For 12 oxygen interstitials, I ran PBEsol calculations in Quantum ESPRESSO and collected the gap between filled and empty levels and defect formation energy in the table below.

```
crystal      crystal structure                            defect  gap between filled and empty levels (eV)  defect formation energy (eV)
ZrHfO4                  I4_1md  O interstitial, cell of 25 atoms                                      3.57                           1.2
Zr3TiO8                  I-42m  O interstitial, cell of 25 atoms                                      3.06                           1.7
ScGaN2                    P3m1  O interstitial, cell of 37 atoms                                      1.91                          -0.5
S                       P3_121  O interstitial, cell of 25 atoms                                      1.88                          -1.1
Mg3Zn5Se4S4                 Pm  O interstitial, cell of 33 atoms                                      1.59                          -0.8
MgGaInO4                   R3m  O interstitial, cell of 29 atoms                                      1.53                           1.7
Al2Ga3As4P                 R3m  O interstitial, cell of 31 atoms                                      0.97                          -2.2
Al3Ga4As7                   C2  O interstitial, cell of 29 atoms                                      0.93                          -1.7
InP                zinc blende  O interstitial, cell of 33 atoms                                      0.57                          -1.3
K2TaNbO6                P4/mmm  O interstitial, cell of 31 atoms                                      0.37                           4.6
BaSrZrTiO6               F-43m  O interstitial, cell of 31 atoms                                      0.35                           3.4
In3AsPN                   Imm2  O interstitial, cell of 31 atoms                                      0.00                          -1.2
```

The gap between filled and empty levels ranges from 0.00 eV for the O interstitial in In3AsPN up to 3.57 eV for the O interstitial in ZrHfO4. In this table the gap between filled and empty levels and the defect formation energy show no clear relation.

Defects are taken as neutral, and atoms removed or added are exchanged with the pure elements.